**Crystals that contain aluminium and their maximum atomic spin moment and volume per atom**

The maximum atomic spin moment and volume per atom of 11 crystals that contain aluminium were calculated with PBEsol in VASP 6.6.1, and the results are collected in the following table. The mean atomic mass is not a result of the calculations but follows directly from the chemical formula.

| crystal | structure | max. spin moment of an atom (μB) | mean atomic mass (u) | volume per atom (Å³) |
|---|---|---|---|---|
| AlCo | P-3m1 | 1.770 | 43 | 12.74 |
| AlNiCu2Ag | Pm | 0.188 | 64 | 13.02 |
| Al7Co3Ni2Pt2 | P2/m | 0.538 | 62 | 12.31 |
| Gd2AlGaO6 | R3 | 6.780 | 51 | 11.82 |
| Al5CoNi4 | Cmmm | 0.236 | 43 | 11.64 |
| AlCoRu | I4mm | 1.368 | 62 | 12.36 |
| TiAl3Co3Mo | R-3m | 0.369 | 50 | 12.84 |
| Al2NiPt5 | I4/mmm | 0.288 | 136 | 14.01 |
| EuAl4 | I4/mmm | 6.535 | 52 | 20.40 |
| AlFeO3 | R3c | 4.001 | 26 | 9.29 |
| TmAl2 | cubic Laves | 1.290 | 74 | 19.63 |

Volume per atom and mean atomic mass are positively correlated in this set: crystals whose volume per atom is larger mostly have a higher mean atomic mass. The trend does not hold for TiAl3Co3Mo and Al7Co3Ni2Pt2. Although the volume per atom of TiAl3Co3Mo, 12.84 Å³, is larger than that of Al7Co3Ni2Pt2, 12.31 Å³, the mean atomic mass of TiAl3Co3Mo (50 u) is lower than that of Al7Co3Ni2Pt2 (62 u).